**Minimum direct gap, formation energy and mean nearest-neighbour distance of crystals of two elements**

Below are minimum direct gap, formation energy and mean nearest-neighbour distance for 7 crystals of two elements. The values were computed with vdW-DF2, using VASP 6.6.1. Mean atomic mass is fixed by the formula and is not a calculated quantity.

| crystal | structure | mean atomic mass (u) | minimum direct gap (eV) | formation energy (eV/atom) | mean nearest-neighbour distance (Å) |
|---|---|---|---|---|---|
| Al2O3 | R-3c | 20 | 5.7 | -3.4076 | 1.89 |
| Al2O3 | Cmc2_1 | 20 | 4.0 | -3.4417 | 1.75 |
| Se2C | Pa-3 | 57 | 2.4 | 0.5056 | 1.73 |
| Mg2Si | antifluorite | 26 | 1.8 | -0.1928 | 2.77 |
| CO2 | Pa-3 | 15 | 6.4 | -1.5416 | 1.18 |
| HgCl2 | Pnma | 90 | 2.2 | -0.6733 | 2.39 |
| Al2O3 | C2/m | 20 | 4.7 | -3.4454 | 1.82 |

- Minimum direct gap: maximum 6.4 eV (CO2), minimum 1.8 eV (Mg2Si).
- Minimum direct gap and mean atomic mass tend to move in opposite directions: where minimum direct gap is larger, mean atomic mass is mostly lower.
- Compare Se2C and Mg2Si: minimum direct gap 2.4 eV against 1.8 eV, mean atomic mass 57 u against 26 u. Here the larger minimum direct gap comes with a mean atomic mass that is higher.
- The mean minimum direct gap is 5.2 eV among the 4 crystals that contain oxygen and 2.1 eV among the others.